# Crystals that contain palladium: density and mean nearest-neighbour distance from calculation

CP2K calculations at the optB88-vdW level supplied the density and mean nearest-neighbour distance of the 16 crystals that contain palladium collected here. No calculation is behind the mean atomic mass. The formula of each crystal determines it.

```
crystal            density (g/cm³)  mean nearest-neighbour distance (Å)  mean atomic mass (u)
PdSe2 (P2_1/c)                6.47                                 2.48                 88.12
PdMoTe4 (P2/m)                7.25                                 2.75                118.80
K2PdS2 (Immm)                 3.43                                 2.74                 49.75
PdIrGe2 (P2_1/c)             11.05                                 2.50                110.97
TaPd2 (Immm)                 13.74                                 2.79                131.26
PdF2 (rutile)                 5.71                                 2.10                 48.14
PdGeS3 (C2/m)                 4.19                                 2.29                 55.05
PdP2 (C2/c)                   5.40                                 2.28                 56.12
PdSe2 (Pbca)                  6.99                                 2.53                 88.12
CaCdPd2 (Heusler)             7.82                                 2.93                 91.33
InCuPdBi (P3m1)               9.39                                 2.73                123.44
Li2GaPd (F-43m)               5.52                                 2.65                 47.51
PdSiS3 (C2/m)                 3.66                                 2.20                 46.14
Zr2Pd (I4/mmm)                7.88                                 2.91                 96.29
YPd2Sn (Heusler)              8.76                                 2.96                105.11
PdIrGe2 (Pmc2_1)             11.03                                 2.50                110.97
```

A higher mean atomic mass generally goes with a higher density here, although individual crystals may not follow it. One pair that goes against it is PdMoTe4 and YPd2Sn. Although PdMoTe4 has the higher mean atomic mass, 118.80 u compared with 105.11 u, its density of 7.25 g/cm³ is lower than the 8.76 g/cm³ of YPd2Sn. Although its atoms are heavier, PdMoTe4 is less dense than YPd2Sn. Its volume per atom of 27.212 Å³, against 19.935 Å³ for YPd2Sn, accounts for this fully, since density is mean atomic mass over volume per atom. K2PdS2 and Li2GaPd also go against the trend: K2PdS2 has the higher mean atomic mass, 49.75 u against 47.51 u, yet its density is lower than that of Li2GaPd, 3.43 g/cm³ against 5.52 g/cm³. Density is mean atomic mass over volume per atom. For K2PdS2 the volume term wins: its atoms take up 24.107 Å³ each against 14.291 Å³ for Li2GaPd, which more than offsets their greater mass and makes it the less dense of the two. Splitting the table helps: the 3 entries that contain sulfur average 3.76 g/cm³ in density, the remaining ones 8.23 g/cm³.